# Elastic constant C12 and transverse speed of sound of crystals of space group Pm-3m

The table lists the elastic constant C12 and transverse speed of sound of 13 crystals of space group Pm-3m, calculated with PBEsol in GPAW.

```
crystal	C12 (GPa)	transverse speed of sound (km/s)
Fe3SnC	130.4	4.1
Ti3TaC4	126.6	5.3
Nb3VC4	115.6	5.5
Zr3TaC4	114.4	4.7
Hf3TaC4	110.7	4.0
Ti3InC	79.7	4.1
Sr3ZnO4	53.9	3.4
Zn3PbTe4	35.3	1.9
Y3TlC	33.7	3.1
Ba3SnO	22.2	2.2
Ba3GeSe4	13.3	2.1
Sr3BiAs	4.7	2.1
Ge4Te3Se	-0.7	2.7
```

Highest value of transverse speed of sound: Nb3VC4, 5.5 km/s. Lowest value: Zn3PbTe4, 1.9 km/s. Crystals with a higher elastic constant C12 mostly have a higher transverse speed of sound as well.

Compare Zn3PbTe4 with Ge4Te3Se: the elastic constant C12 is 35.3 GPa and −0.7 GPa, so Zn3PbTe4 has the higher elastic constant C12. The transverse speed of sound of Zn3PbTe4 (1.9 km/s) is nevertheless lower than that of Ge4Te3Se (2.7 km/s). Fe3SnC and Nb3VC4 deviate too: the higher elastic constant C12 belongs to Fe3SnC (130.4 GPa, against 115.6 GPa for Nb3VC4), but so does the lower transverse speed of sound (4.1 km/s, against 5.5 km/s). The values Ti3TaC4 5.3 km/s, Zr3TaC4 4.7 km/s, Hf3TaC4 4.0 km/s show the transverse speed of sound falling at every step down the group.